Table of band gaps for crystals of space group Fm-3m that contain oxygen

I calculated the band gaps of 14 crystals of space group Fm-3m that contain oxygen with PBEsol, using CP2K, and put the results in the table below. The crystal structures come from a prior r2SCAN relaxation. The mean atomic mass isn't a calculated result. It follows directly from the formula.

```
crystal    band gap (eV)  mean atomic mass (u)
Sr2ZrSnO6          4.021                    48
Sr2HfSnO6          3.936                    57
Ba2TiSnO6          2.900                    54
Ba3WO6             2.662                    69
Ba2HfTiO6          2.419                    60
Na2TaNbO6          1.941                    42
SrCaTi2O6          1.786                    32
Rb2TaNbO6          1.716                    54
CaSn2PbO6          1.444                    58
SrTi2SnO6          1.374                    40
Ba2NiWO6           1.050                    61
Ba2NbFeO6          0.180                    52
NaNb2BiO6          0.000                    51
Sr2SnPbO6          0.000                    60
```

I can't see any clear relation between the band gap and the mean atomic mass in this table. I get a mean band gap of 0.959 eV for the 4 crystals that contain niobium and 2.159 eV for all others.